## Crystals of 5 elements: minimum optical phonon frequency, bulk modulus, maximum zone-centre phonon frequency without LO shift and Young's modulus

Listed here are 17 crystals of 5 elements with their minimum optical phonon frequency, bulk modulus, maximum zone-centre phonon frequency without LO shift and Young's modulus. The values come from calculations with MACE-MPA-0, run in MACE 0.3.16.

```
crystal                 min. optical phonon at Γ (cm⁻¹)  bulk modulus (GPa)  max. phonon at Γ, no LO shift (cm⁻¹)  Young's modulus (GPa)
BaSrZrTiO6 (Pmmm)                               -293.55               157.4                                 744.1                    225
BaZrNbPbO6 (Pmmm)                                -88.60               155.4                                 604.0                    149
TaNbAl2Pb4O12 (I4/mmm)                           -66.67               167.7                                 875.3                    237
Mn2Co4NiPdO8 (C2/m)                              -51.51               144.5                                 664.0                    109
LaLuCu2Te2O2 (P4mm)                               34.44                70.1                                 411.4                     44
Cs2K3AgTeO2 (P-4m2)                               34.58                20.6                                 502.8                     26
Ta4NbMoC2N4 (P3m1)                                39.91               338.6                                 508.0                    310
MgAlGa3CdSe8 (R3m)                                43.22                60.3                                 292.8                     54
AlGa3InSbAs4 (Cm)                                 48.47                55.6                                 323.7                     69
MnCo2Ni2CuPt2 (P4/mmm)                            54.56               183.0                                 241.6                    220
YSc3Ga3In2P9 (P31m)                               61.44                89.9                                 295.5                     95
Li2Ga2SiGe3O12 (P1)                               68.59                99.2                                 961.0                    102
HfTiSiGeO8 (I-4m2)                                70.16               206.9                                 984.3                    190
LiZnP2HO7 (P-1)                                   87.65                60.3                                1627.6                     72
Zn2Al2GaInO8 (Pm)                                 90.89               169.3                                 645.1                    169
ZnCdGePbO6 (R3)                                   92.71               133.8                                 566.5                    106
Ta2NbV2CrC4 (Pm)                                 104.69               271.4                                 680.3                    314
```

The Young's modulus ranges from 26 GPa for Cs2K3AgTeO2 to 314 GPa for Ta2NbV2CrC4. A higher bulk modulus goes, on the whole, with a higher Young's modulus. Against the trend, HfTiSiGeO8 combines a higher bulk modulus than TaNbAl2Pb4O12 (206.9 GPa versus 167.7 GPa) with a lower Young's modulus (190 GPa versus 237 GPa).

Negative entries in this table of phonon frequencies stand for imaginary frequencies, and an imaginary frequency means the structure is not stable as given. Calculations of this kind do not show whether all of these crystals can be made, and some exist only on paper.